We report the Grüneisen parameter, elastic constant C44, mean nearest-neighbour distance and Debye temperature of 9 crystals that contain lithium, calculated at the PET-OMAD-S level with UPET 0.3.1.

```
crystal,structure,Grüneisen parameter at 300 K,C44 (GPa),mean nearest-neighbour distance (Å),elastic Debye temperature (K)
LiGa3,Cu3Au type,2.98,13.98,2.8203,228.64
LiZn,Fd-3m,1.47,48.25,2.6217,348.00
LiInSi,half-Heusler,1.44,38.44,2.6873,345.04
LiGaGe,half-Heusler,1.39,40.99,2.5714,352.54
LiMgN,half-Heusler,1.38,61.28,2.1534,873.08
LiAl,Fd-3m,1.37,51.08,2.7358,558.19
LiMgP,half-Heusler,1.23,40.79,2.5845,578.12
LiMgAs,half-Heusler,1.17,35.38,2.6639,410.70
LiPN2,I-42d,0.95,147.82,1.7561,906.76
```

In general, Grüneisen parameter falls as Debye temperature rises in this set. Compared with LiMgAs, LiMgN has a higher Debye temperature (873.08 K versus 410.70 K) and yet a larger Grüneisen parameter (1.38 versus 1.17). Grüneisen parameter decreases monotonically along LiMgN 1.38, LiMgP 1.23, LiMgAs 1.17, where a single element moves down its group.